## Crystals of space group P4/mmm that contain ruthenium compared by maximum atomic spin moments

The following table gives calculated maximum atomic spin moments for 12 crystals of space group P4/mmm that contain ruthenium. The calculations used PBE and were carried out in SIESTA. Structural relaxation was done separately, with PBEsol, ahead of the calculations reported here. The mean atomic mass follows from the formula, so it does not depend on the method used.

```
crystal	max. spin moment of an atom (μB)	mean atomic mass (u)
BaRu2Sb2S	0.6	103
Fe2PtRu	2.6	102
Ru2SnPb3O9	1.2	72
Ba2RuPbO6	1.8	68
FeRuBi2O6	3.5	67
V2FeRu	1.4	65
AlRuBi2O6	0.6	64
Ba2RuSnO6	0.9	59
Sr2HfRuO6	0.0	55
Ba2TiRuO6	0.0	52
Sr2ZrRuO6	0.0	46
Sr2TiRuO6	0.0	42
```

In most rows, a larger maximum atomic spin moment is paired with a higher mean atomic mass. Treat this as a tendency, not a rule. A counterexample: FeRuBi2O6 (maximum atomic spin moment 3.5 μB, mean atomic mass 67 u) and BaRu2Sb2S (maximum atomic spin moment 0.6 μB, mean atomic mass 103 u). The maximum atomic spin moment of FeRuBi2O6 is larger, yet its mean atomic mass is lower. Averaged over the 3 crystals that contain iron, the maximum atomic spin moment is 2.5 μB, compared with 0.6 μB for the remaining crystals.